## Films with (010) faces: computed ionisation energy, minimum direct gap and electron affinity

This table lists the ionisation energy, minimum direct gap and electron affinity of 10 films with (010) faces. All values were calculated with optB88-vdW in SIESTA. The geometry of each crystal was relaxed earlier, using PBE.

<table>
<tr><th>crystal</th><th>crystal structure</th><th>film</th><th>ionisation energy (eV)</th><th>minimum direct gap (eV)</th><th>electron affinity (eV)</th></tr>
<tr><td>TiO2(010)</td><td>Pbca</td><td>4.6 Å</td><td>8.170</td><td>3.376</td><td>4.84</td></tr>
<tr><td>Al2GaP3(010)</td><td>Cc</td><td>17.5 Å</td><td>5.571</td><td>1.650</td><td>4.38</td></tr>
<tr><td>AlGa2As3(010)</td><td>Imm2</td><td>12.2 Å</td><td>5.214</td><td>1.219</td><td>4.12</td></tr>
<tr><td>SiGe5(010)</td><td>Imm2</td><td>18.2 Å, H-capped</td><td>4.497</td><td>0.679</td><td>4.00</td></tr>
<tr><td>Ta2O5(010)</td><td>Cmmm</td><td>6.6 Å</td><td>5.689</td><td>2.846</td><td>3.89</td></tr>
<tr><td>AlGa2As2N(010)</td><td>Imm2</td><td>3.8 Å</td><td>4.582</td><td>0.852</td><td>3.73</td></tr>
<tr><td>BaGa2As2(010)</td><td>P2_1/c</td><td>20.2 Å</td><td>4.241</td><td>0.775</td><td>3.57</td></tr>
<tr><td>MgZnO2(010)</td><td>Cm</td><td>5.0 Å</td><td>5.543</td><td>2.234</td><td>3.35</td></tr>
<tr><td>Sc3InN4(010)</td><td>C2/m</td><td>6.5 Å</td><td>4.164</td><td>0.990</td><td>3.20</td></tr>
<tr><td>MgSiN2(010)</td><td>Pna2_1</td><td>6.5 Å</td><td>5.501</td><td>3.053</td><td>2.79</td></tr>
</table>

Crystals with a higher ionisation energy tend to have a larger minimum direct gap as well. Compare Al2GaP3(010) with MgSiN2(010). The ionisation energy is 5.571 eV for Al2GaP3(010) and 5.501 eV for MgSiN2(010). By the tendency, you would expect the opposite of what we find: the minimum direct gap of Al2GaP3(010) is smaller, 1.650 eV against 3.053 eV. SiGe5(010) against Sc3InN4(010) breaks the tendency too. The ionisation energy is 4.497 eV for SiGe5(010) and 4.164 eV for Sc3InN4(010), so SiGe5(010) has the higher ionisation energy. Even so, SiGe5(010) has the smaller minimum direct gap, with 0.679 eV against 0.990 eV. Among the crystals that contain oxygen, 3 in all, the mean minimum direct gap is 2.819 eV. Among the others it is 1.317 eV.